Calculated density of states near the Fermi level and mean nearest-neighbour distance for crystals of space group P6_3/mmc

revPBE calculations in VASP 6.6.1 gave the density of states near the Fermi level and mean nearest-neighbour distance listed here for 10 crystals of space group P6_3/mmc.

| crystal | DOS within 0.2 eV of the Fermi level (states/eV per atom) | mean nearest-neighbour distance (Å) |
|---|---|---|
| Zr2SnC | 0.407 | 2.5260 |
| Zr2InC | 0.286 | 2.5387 |
| Ni2Ge | 0.647 | 2.4162 |
| Zr2TlC | 0.310 | 2.5454 |
| Co2Ge | 1.139 | 2.3877 |
| Zr2AlC | 0.330 | 2.4976 |
| CaPb2 | 0.419 | 3.3741 |
| Pt2Si3 | 0.309 | 2.4845 |
| Pt2Ge | 0.526 | 2.6032 |
| Pd2Ge | 0.569 | 2.6278 |

The largest mean nearest-neighbour distance was found for CaPb2, at 3.3741 Å. The smallest mean nearest-neighbour distance was that of Co2Ge, at 2.3877 Å. In this set, mean nearest-neighbour distance and density of states near the Fermi level appeared unrelated.